### Point defects in crystals that contain cobalt: distance to the site's neighbours and change in volume per atom

For 15 point defects in crystals that contain cobalt, the distance to the site's neighbours and change in volume per atom were calculated with PET-OMat-S using UPET, and the results are collected in the table below.

```
crystal,crystal structure,defect,mean distance to neighbours (Å),change in volume (%)
Co2NiS4,spinel,"Ge-doped, cell of 28 atoms",2.3998,2.4
Ti2Al3Co,Pmm2,8.33% Ga,2.7097,-0.2
Al2CoRh,P4/mmm,25% Ni,2.5127,0.5
Co2NiPdGe4,Pm,25% Cu,2.4784,1.5
NbCo2,cubic Laves,"Mo-doped, cell of 24 atoms",2.7899,-0.6
TiNbCo4,F-43m,"V-doped, cell of 24 atoms",2.7593,-1.0
SrCo2As2,I4/mmm,10% Si,2.2536,-0.9
Sc5Co4Ni,P4/mmm,"Fe-doped, cell of 40 atoms",2.6925,-0.1
Al7Co4Cu3,P3m1,11.1% Cd,2.8399,2.2
TiCoO3,R-3,"Sn-doped, cell of 40 atoms",2.0945,1.5
Al2CoNi,P2/m,12.5% Cu,2.6294,0.4
Co3PdSi4,R3,"Ga-doped, cell of 32 atoms",2.6843,3.0
TaCo4W,P-6m2,12.5% Fe,2.3657,0.2
Al3Co2,C2/m,25% Fe,2.5988,0.0
Co3Cu,P-6m2,3.7% Ni,2.4762,0.0
```

The largest distance to the site's neighbours in the table belongs to Al7Co4Cu3 with 11.1% Cd, at 2.8399 Å, while the smallest is that of Sn-doped TiCoO3, at 2.0945 Å. Within this table, the change in volume per atom and the distance to the site's neighbours show no clear relation to each other.